For 11 crystals of space group P2/m that contain sulfur, the density, net spin moment per atom and mean nearest-neighbour distance given here were calculated with PBE+D3(BJ), using VASP. The mean atomic mass is taken from the formula of each crystal, not from the calculations.

```
crystal,density (g/cm³),net moment per atom (μB),mean atomic mass (u),mean nearest-neighbour distance (Å)
VSn3S8,4.36,0.059,55,2.4899
NbVSn2S8,4.37,0.147,53,2.4895
VPtSe2S2,6.89,0.198,78,2.4278
ZrVS4,3.98,0.165,45,2.4138
ZrHfV2S8,4.63,0.167,52,2.4122
Pt3ReSe2S6,8.54,0.136,93,2.4116
HfVS4,5.27,0.169,60,2.4107
TiVSe2S2,4.87,0.091,53,2.4075
VPt3S8,7.08,0.098,74,2.3828
LaVS4,4.54,0.322,53,2.3701
TiVS4,3.73,0.072,38,2.3575
```

As a rule, though with some exceptions, the crystals with the higher densities also have the higher mean atomic masses. Not every pair follows the pattern. For ZrHfV2S8 and VSn3S8, the densities are 4.63 g/cm³ and 4.36 g/cm³, so ZrHfV2S8 has the higher density, yet the mean atomic masses are 52 u and 55 u, and the mean atomic mass of ZrHfV2S8 is the lower one. Each atom of VSn3S8 takes up more room than one of ZrHfV2S8 (21.067 Å³ against 18.780 Å³). Because density is mean atomic mass over volume per atom, this explains why VSn3S8 is less dense despite its heavier atoms. The 3 crystals that contain platinum have a mean density of 7.50 g/cm³, and the others one of 4.47 g/cm³. Moving one element down its group gives the series TiVS4 3.73 g/cm³, ZrVS4 3.98 g/cm³, HfVS4 5.27 g/cm³, and along it the density grows with each step.